Crystals that contain lead: calculated Fermi velocity and mean nearest-neighbour distance

Here are the Fermi velocity and mean nearest-neighbour distance I calculated for 6 crystals that contain lead, using PBEsol as implemented in VASP. The mean atomic mass is listed only for reference, since it follows from the formula rather than from the calculations.

```
crystal     structure  mean atomic mass (u)  mean Fermi velocity (×10⁵ m/s)  mean nearest-neighbour distance (Å)
Ag2Pb    antifluorite                 141.0                           10.45                                2.845
Cu3Pb          I4/mmm                  99.5                            8.87                                2.743
GeSnPb2          P3m1                 151.4                            7.51                                2.760
RhPb             R-3m                 155.1                            6.37                                2.782
VPbN2            R-3m                  71.5                            4.66                                2.207
Re2Pb          I4/mmm                 193.2                            4.54                                2.701
```

Ag2Pb comes out with the largest mean nearest-neighbour distance in the table (2.845 Å), and VPbN2 with the smallest mean nearest-neighbour distance (2.207 Å). The mean nearest-neighbour distance follows the Fermi velocity fairly well, in the sense that crystals whose Fermi velocity is higher mostly have a larger mean nearest-neighbour distance too. Not every pair fits, though. Cu3Pb has a Fermi velocity of 8.87 ×10⁵ m/s and RhPb one of 6.37 ×10⁵ m/s, so Cu3Pb is the one with the higher Fermi velocity, and still its mean nearest-neighbour distance of 2.743 Å is smaller than the 2.782 Å of RhPb.